**Crystals that contain antimony compared by density, effective electron mass, volume per atom and effective hole mass**

We calculate the density, effective electron mass, volume per atom and effective hole mass of 12 crystals that contain antimony. We use r2SCAN and run the calculations in the unnamed plane-wave code. The table below shows the results.

```
crystal         structure  density (g/cm³)  electron mass (mₑ)  volume per atom (Å³)  hole mass (mₑ)
Al3InSb3As            R3m             4.55                 0.2                29.015           0.189
Al5Ga6InSb9As3         Cm             4.93                 0.1                27.922           0.124
Cs3Sb               Fm-3m             4.41                 0.2                48.980           0.823
K5Sr2Sb3           I4/mmm             2.93                 0.2                41.774           0.696
Li2BiSbO6            P4/m             6.13                 0.3                11.933           1.588
Al6Sb2AsP3           P3m1             3.35                 0.4                23.697           0.286
B5SbAs3P              R3m             5.07                 0.3                14.145           0.276
Ga4SbAsP2            Amm2             4.88                 0.1                22.886           0.153
Zn2SiGeSb4            I-4             5.33                 0.1                27.959           0.083
Ga3SbAsP               Cm             5.10                 0.1                23.722           0.146
Ga2BSbAs2            P3m1             5.50                 0.2                21.239           0.151
V4Fe4BiSb3          P-43m             8.58                 0.6                16.144           1.190
```

Li2BiSbO6 shows the smallest volume per atom, 11.933 Å³. Cs3Sb shows the largest, 48.980 Å³. The table shows a trend. The volume per atom is usually smaller in crystals whose density is higher.

An exception is Zn2SiGeSb4 against Ga4SbAsP2: Zn2SiGeSb4 has the higher density of the two (5.33 g/cm³ against 4.88 g/cm³), yet its volume per atom of 27.959 Å³ is larger than that of Ga4SbAsP2 (22.886 Å³). Zn2SiGeSb4 packs its atoms less tightly than Ga4SbAsP2 does, but it is still denser. The reason is mass: 90 u per atom on average for Zn2SiGeSb4, 67 u for Ga4SbAsP2. With density as mass over volume per atom, the heavier atoms win.